Point defects in crystals that contain hafnium, with maximum shift of a host atom and outward shift of the neighbours

Here are 20 point defects in crystals that contain hafnium. The maximum shift of a host atom and outward shift of the neighbours in each row come from PET-MAD-S 1.6 calculations run in UPET.

| crystal | crystal structure | defect | max. shift of a host atom (Å) | mean outward shift of neighbours (Å) |
|---|---|---|---|---|
| Hf4CN2 | I4/mmm | C vacancy, cell of 34 atoms | 0.043 | 0.03 |
| Hf2TiN3 | P-3m1 | Hf vacancy (site 1 of 2), cell of 47 atoms | 0.101 | 0.07 |
| HfNbAlC | P-3m1 | Hf-on-Nb antisite, cell of 32 atoms | 0.119 | 0.01 |
| Zr2HfN3 | P-3m1 | Hf vacancy, cell of 23 atoms | 0.115 | 0.11 |
| ZrHfGe2S2 | P4mm | Zr vacancy, cell of 23 atoms | 0.092 | 0.01 |
| Zr3HfNb2N6 | P-6m2 | N vacancy (site 1 of 3), cell of 47 atoms | 0.045 | 0.01 |
| Zr4HfN5 | C2/m | Zr vacancy (site 2 of 2), cell of 29 atoms | 0.107 | 0.09 |
| Hf2TaC3 | Immm | C vacancy (site 2 of 2), cell of 29 atoms | 0.177 | 0.10 |
| HfSi | Pnma | Hf vacancy, cell of 31 atoms | 0.105 | −0.07 |
| HfW2 | cubic Laves | W vacancy, cell of 23 atoms | 0.085 | −0.08 |
| Hf2InC | P6_3/mmc | Hf vacancy, cell of 31 atoms | 0.104 | 0.10 |
| HfPtSi2 | Pmn2_1 | Hf vacancy, cell of 31 atoms | 0.224 | −0.05 |
| HfGa2Ag | P4/mmm | Ga vacancy, cell of 31 atoms | 0.071 | −0.04 |
| HfTi3Si8 | C222 | Ti vacancy (site 1 of 2), cell of 23 atoms | 0.166 | −0.05 |
| BaHfS3 | cubic perovskite | Hf vacancy, cell of 39 atoms | 0.198 | 0.01 |
| Hf2NbMoN4 | P-6m2 | Mo vacancy, cell of 31 atoms | 0.086 | 0.08 |
| HfMoN2 | P-6m2 | Mo vacancy, cell of 35 atoms | 0.128 | 0.11 |
| Hf2Ti3C2N3 | R3m | C vacancy (next to 3 Hf and 3 Ti), cell of 39 atoms | 0.104 | 0.07 |
| ZrHfSbAs | P6_3mc | Sb-on-As antisite, cell of 32 atoms | 0.161 | 0.15 |
| Hf2Te3S3 | – | Hf vacancy (site 1 of 2), sheet, cell of 31 atoms | 0.501 | 0.02 |

In this table the maximum shift of a host atom and the outward shift of the neighbours show no clear relation. Split the table: 3 crystals contain silicon. Their mean outward shift of the neighbours is −0.06 Å, against 0.05 Å for the rest.